# Table of minimum optical phonon frequency and mean nearest-neighbour distance for crystals that contain aluminium

For 10 crystals that contain aluminium, the minimum optical phonon frequency and mean nearest-neighbour distance were calculated with PBEsol in VASP and collected in the table below.

| crystal | structure | min. optical phonon at Γ (cm⁻¹) | mean nearest-neighbour distance (Å) |
|---|---|---|---|
| ScAl3N4 | P-43m | 267.65 | 1.934 |
| LuScAl2O6 | Fm-3m | -363.24 | 1.963 |
| Al2CO | P-6m2 | 300.14 | 1.994 |
| Cs2AlAgH6 | Fm-3m | -27.98 | 2.104 |
| AlFe7 | I4/mmm | 185.99 | 2.409 |
| AlGa5As4P2 | Pmm2 | 56.00 | 2.410 |
| AlGa2SbAs2 | Pmn2_1 | 44.50 | 2.482 |
| Al3Ga2Sb4P | R3m | 36.21 | 2.565 |
| TiAlRu2 | P4/mmm | 159.07 | 2.605 |
| Li2AlIn | Heusler | 143.19 | 2.795 |

The minimum optical phonon frequency ranged from -363.24 cm⁻¹ for LuScAl2O6 to 300.14 cm⁻¹ for Al2CO. No clear connection between the mean nearest-neighbour distance and the minimum optical phonon frequency appeared in these data. With almost equal mean nearest-neighbour distances, 1.934 Å for ScAl3N4 and 1.963 Å for LuScAl2O6, the two crystals still differed clearly in minimum optical phonon frequency: 267.65 cm⁻¹ against -363.24 cm⁻¹. The table recorded imaginary phonon frequencies as negative values. Their presence meant that the structure, in this form, was not stable. Calculations of this kind do not show whether a crystal can be made, and some of the crystals here exist only on paper.